# The mean nearest-neighbour distance, band gap, density and lattice parameter c of crystals of space group P6_222

In the following table I have gathered the mean nearest-neighbour distance, band gap, density and lattice parameter c of 6 crystals of space group P6_222, which were obtained from vdW-DF-cx calculations carried out in SIESTA.

```
crystal	mean nearest-neighbour distance (Å)	band gap (eV)	density (g/cm³)	c (Å)
SiO2	1.63	5.55	2.4	5.5822
TiO2	1.81	3.48	2.3	6.2847
CrSi2	2.47	0.35	5.1	6.3514
VSi2	2.49	0.00	4.7	6.3720
SnO2	1.98	1.64	3.7	6.7279
TaGe2	2.68	0.00	11.1	6.7870
```

The mean nearest-neighbour distance ranges from 1.63 Å for SiO2, which has the smallest mean nearest-neighbour distance, up to 2.68 Å for TaGe2, which has the largest mean nearest-neighbour distance. In most cases, the crystals with a larger mean nearest-neighbour distance are the ones whose band gap is smaller, so the two properties tend to change in opposite directions.